# Distance to the site's neighbours and change in volume per atom across point defects in crystals that contain arsenic, as calculated

Each of the 12 point defects in crystals that contain arsenic in this table has its distance to the site's neighbours and change in volume per atom from a PET-MAD-S 1.6 calculation run in UPET.

```
crystal       crystal structure                                                                defect  mean distance to neighbours (Å)  change in volume (%)
AlGa2As2N                 I-4m2                                            Ge-doped, cell of 30 atoms                            2.016                   0.5
Al2Ga3Sb3As2                R3m                                                              16.7% Ge                            2.698                   0.8
In4As3P                    Cmm2                                                              8.33% Sn                            2.747                   1.4
In4Sb3As                  P-43m                                            Se-doped, cell of 32 atoms                            2.809                   0.7
GaAs                      I-4m2                         25% Ge, +1% biaxial strain in the (001) plane                            2.458                  -0.2
InPd5As                  P4/mmm                                            Ga-doped, cell of 28 atoms                            2.511                   0.0
GaB2As3                    Imm2                                                                 25% C                            2.074                  -1.5
In5Sb3As2                   R3m                                                              6.67% Mg                            2.709                  -0.5
GaInAs2                    P3m1  Zn-doped, −1.5% biaxial strain in the (0001) plane, cell of 36 atoms                            2.480                  -0.1
OsAsP                    Pmn2_1                                            Te-doped, cell of 24 atoms                            2.568                   1.9
AlGa7As8                     Cm                                                              12.5% Ge                            2.413                   0.1
BaPd2As2                 I4/mmm                                            Sr-doped, cell of 25 atoms                            3.472                  -1.5
```

Compare In4As3P with 8.33% Sn and In5Sb3As2 with 6.67% Mg: nearly equal in distance to the site's neighbours (2.747 Å and 2.709 Å), they differ clearly in change in volume per atom (1.4 % and -0.5 %). There is no obvious trend linking distance to the site's neighbours to change in volume per atom among these crystals.